Comparison of density, formation energy and mean nearest-neighbour distance across crystals of space group R3m

The table below lists the density, formation energy and mean nearest-neighbour distance of 9 crystals of space group R3m, as calculated with LDA in CP2K 2026.2. It should be kept in mind that the mean atomic mass depends only on the formula and is not a computed result.

| crystal | mean atomic mass (u) | density (g/cm³) | formation energy (eV/atom) | mean nearest-neighbour distance (Å) |
|---|---|---|---|---|
| MgZn3HgS5 | 58 | 4.7 | -0.88 | 2.3323 |
| MgZnAsBr | 61 | 3.8 | -0.54 | 2.4606 |
| AlTlSeS | 86 | 6.7 | -0.81 | 2.6463 |
| InSe | 97 | 5.7 | -0.50 | 2.6292 |
| GaInSb2 | 107 | 5.8 | -0.11 | 2.6708 |
| In2SnTe2Se2 | 109 | 6.7 | -0.36 | 2.8197 |
| In5Sb4As | 114 | 5.8 | -0.12 | 2.7414 |
| MgHgTe2 | 120 | 6.0 | -0.47 | 2.7861 |
| PbBi2Te4 | 162 | 8.2 | -0.23 | 3.0597 |

As a rule, though not without exceptions, the density is higher for those crystals whose mean nearest-neighbour distance is larger. Exceptions do occur. For In5Sb4As, a mean nearest-neighbour distance of 2.7414 Å is found together with a density of 5.8 g/cm³, and for AlTlSeS, a mean nearest-neighbour distance of 2.6463 Å together with a density of 6.7 g/cm³. Thus In5Sb4As has the larger mean nearest-neighbour distance, but its density is lower. The 3 crystals that contain magnesium have a mean density of 4.8 g/cm³, whereas the mean for the others is 6.5 g/cm³.